## Mean nearest-neighbour distance and energy above the bulk of sheets that contain selenium

Here are 12 sheets that contain selenium. We calculated their mean nearest-neighbour distance and energy above the bulk with PET-OMat-S+D3(BJ), using UPET.

| crystal | form | mean nearest-neighbour distance (Å) | energy above the bulk (J/m²) |
|---|---|---|---|
| GaAsTeSe2 | 2 layers | 2.6340 | 0.42 |
| MoSe2 | 3 layers | 2.5266 | 0.56 |
| In6Te3Se2S | single layer | 2.7183 | 0.30 |
| BiSb3Te3Se3 | 2 layers | 2.9194 | 0.40 |
| BiSb3Te5Se | 2 layers | 2.9709 | 0.41 |
| Ga3SeS2 | 3 layers | 2.3697 | 0.28 |
| Bi4Se5S | 2 layers | 2.8851 | 0.35 |
| Sn3Se5S | 2 layers | 2.6709 | 0.38 |
| Ga4Se3S | 2 layers | 2.4264 | 0.31 |
| SnSb2Te2Se2 | single layer | 2.9233 | 0.47 |
| WTeSe | single layer | 2.6076 | 0.59 |
| GaIn5Te2Se4 | 2 layers | 2.6669 | 0.32 |

For the mean nearest-neighbour distance, the two ends are BiSb3Te5Se at 2.9709 Å and Ga3SeS2 at 2.3697 Å. What about the energy above the bulk and the mean nearest-neighbour distance? In this table I don't see a clear link between them.